For this part of the report, 9 crystals of space group Cm that contain selenium were calculated with PBE+D3(BJ) in CP2K, and their band gap and formation energy are given in the table.

```
crystal         band gap (eV)  formation energy (eV/atom)
Al2Ga4Tl6Se9S3          0.194                       -0.36
Zn3CdTe2SeS             0.733                       -0.53
Sb6Te6Se2S              0.301                       -0.16
Ga3TeSe2                0.540                       -0.49
Cd3Se2S                 0.652                       -0.61
GaIn3Se4                0.305                       -0.47
Ga2TeSe                 0.663                       -0.43
In6TeSe3S2              0.442                       -0.50
MgZn2CdSe4              1.186                       -0.75
```

MgZn2CdSe4 came out with the largest band gap, 1.186 eV, and Al2Ga4Tl6Se9S3 with the smallest band gap, 0.194 eV. Crystals with a higher formation energy tended to have a smaller band gap. The trend was broken by Ga2TeSe and In6TeSe3S2: although the formation energy of Ga2TeSe (-0.43 eV/atom) was higher than that of In6TeSe3S2 (-0.50 eV/atom), its band gap (0.663 eV) was larger than that of In6TeSe3S2 (0.442 eV). Splitting the table into the 3 crystals that contain cadmium and the rest gave a mean band gap of 0.857 eV for the first group and 0.408 eV for the second. Calculations like these said nothing about whether the crystals can all be made. Some of them have never been more than paper structures.